**Results for crystals of space group Imma that contain carbon: Young's modulus, formation energy and bulk modulus**

Calculations with PET-OMAD-S, performed in UPET, provide the Young's modulus, formation energy and bulk modulus of the 6 crystals of space group Imma that contain carbon tabulated below.

| crystal | Young's modulus (GPa) | formation energy (eV/atom) | bulk modulus (GPa) |
|---|---|---|---|
| ScTaC2 | 414.34 | -0.7405 | 234 |
| NbVC2 | 393.60 | -0.5146 | 285 |
| TiTaC | 150.87 | -0.6656 | 178 |
| Hf4SiC | 93.52 | -0.3772 | 99 |
| Zr4SiC | 85.84 | -0.4241 | 81 |
| Cd2AgCCl | 72.75 | 0.3031 | 83 |

Among the entries, Cd2AgCCl has the highest formation energy, at 0.3031 eV/atom, and ScTaC2 has the lowest formation energy, at -0.7405 eV/atom. The data suggest an inverse link between Young's modulus and formation energy, in the sense that a lower formation energy is mostly found together with a higher Young's modulus. The trend does not hold for all pairs. The Young's modulus of NbVC2 is higher than that of TiTaC (393.60 GPa against 150.87 GPa), but its formation energy is higher (-0.5146 eV/atom against -0.6656 eV/atom).